**Calculated band gap and mean nearest-neighbour distance of films that contain selenium**

What follows is a table of 16 films that contain selenium together with their band gap and mean nearest-neighbour distance. The values are not measured but calculated, using PBEsol as implemented in CP2K.

```
crystal                 crystal structure                     film  band gap (eV)  mean nearest-neighbour distance (Å)
Rb3Sr3Se2C3O7F3(11-20)                  –   8 Å, Se at the surface           2.74                                 1.89
CdPbSe2(10-10)                     P6_3mc                    7.3 Å           1.29                                 2.71
InCuSe2(110)                        I-42d                    4.1 Å           1.27                                 2.44
Pb2SeS(100)                        Pmn2_1                    8.6 Å           1.00                                 2.82
Pb4TeSe2S(100)                       C2/m                   14.2 Å           1.00                                 2.88
SnPbSeS(11-20)                        R3m                    8.5 Å           0.88                                 2.73
CdSe(11-20)                     NiAs type                   10.2 Å           0.63                                 2.70
GeSnTeSe(11-20)                       R3m                    8.4 Å           0.58                                 2.71
Sn3Se2O4(001)                           –   8 Å, Se at the surface           0.55                                 2.19
TlAuSe2(100)                        I-4m2                    5.5 Å           0.00                                 2.62
PtTeSe(11-20)                        P3m1                    5.9 Å           0.00                                 2.52
Lu3Pb2Se5(110)                          –  10 Å, Pb at the surface           0.00                                 2.80
LaSe(110)                       rock salt                    6.4 Å           0.00                                 2.96
GeSb2Te2Se2(10-11)                   R-3m                    7.1 Å           0.00                                 2.70
Lu3Sc2Se5(110)                          –  10 Å, Sc at the surface           0.00                                 2.68
NiCuTeSe(10-10)                         –   7 Å, Se at the surface           0.00                                 2.53
```

If one sets the mean nearest-neighbour distance against the band gap, no consistent pattern emerges for these crystals. Among these crystals the mean nearest-neighbour distance is largest for LaSe(110), at 2.96 Å, and smallest for Rb3Sr3Se2C3O7F3(11-20), at 1.89 Å.